Calculated outward shift of the neighbours and defect formation energy of point defects in crystals that contain zirconium

Using Quantum ESPRESSO 7.5, I obtained the outward shift of the neighbours and defect formation energy of 7 point defects in crystals that contain zirconium at the PBEsol level. These calculated values are listed in the table.

```
crystal    crystal structure                                                     defect  mean outward shift of neighbours (Å)  defect formation energy (eV)
ZrZnNi4                F-43m                               Ni vacancy, cell of 23 atoms                                -0.059                          1.66
Ba2ZrTaO6             P4/mmm                 O vacancy (next to 2 Zr), cell of 29 atoms                                -0.021                          6.61
Zr3CN2                 P-3m1                          N-on-C antisite, cell of 36 atoms                                 0.008                         -2.05
Ba2ZrHfO6              Fm-3m                        Zr-on-Hf antisite, cell of 40 atoms                                 0.011                          0.43
Zr2Ti2CN3                R3m  Zr-on-Ti antisite (next to 3 C and 3 N), cell of 32 atoms                                 0.059                          0.17
ZrTiC2                  R-3m                               Zr vacancy, cell of 27 atoms                                 0.069                          9.05
Zr2CN                 P4/mmm         Zr vacancy (next to 2 C and 4 N), cell of 31 atoms                                 0.111                          5.59
```

I find the highest defect formation energy for the Zr vacancy in ZrTiC2 (9.05 eV) and the lowest defect formation energy for the N-on-C antisite in Zr3CN2 (-2.05 eV). The outward shift of the neighbours and the defect formation energy show no consistent relation across these crystals. Each defect is treated as neutral, and atoms exchanged in forming it are referred to the pure elements.